# Films that contain selenium: electron affinity, ionisation energy and band gap from calculation

We calculated the electron affinity, ionisation energy and band gap of 10 films that contain selenium using WC as implemented in SIESTA. The table below collects the values. All crystal structures had been relaxed beforehand using PBE.

```
crystal	crystal structure	film	electron affinity (eV)	ionisation energy (eV)	band gap (eV)
Y2Si2SeO6(110)	–	11 Å, Se at the surface	2.5	6.405	3.9
SiSe2(110)	I-42d	8.5 Å	4.2	6.108	1.9
MgCd2Te2Se(11-20)	P3m1	4.5 Å	3.3	5.759	2.5
Mg3HgSeS3(11-20)	P3m1	6.2 Å	3.4	5.705	2.3
PdSeS(100)	Pca2_1	5.8 Å	4.7	5.434	0.7
InCuSeS(11-20)	P3m1	4.0 Å	4.0	5.194	1.1
Cd3Hg2Te4Se(100)	I-4m2	7.0 Å	3.9	5.089	1.2
PbSe(110)	rock salt	13.2 Å	3.7	4.612	0.9
Sn2Pb3SeS4(11-20)	R3m	4.2 Å	3.1	4.593	1.5
BaPbSeS(11-20)	R3m	4.5 Å	1.6	4.107	2.5
```

The largest band gap belonged to Y2Si2SeO6(110) (3.9 eV), the smallest to PdSeS(100) (0.7 eV). Where the electron affinity was larger, the band gap was usually smaller. Not every pair followed this tendency. SiSe2(110) had the larger electron affinity (4.2 eV against 3.7 eV for PbSe(110)), yet its band gap was larger: 1.9 eV against 0.9 eV.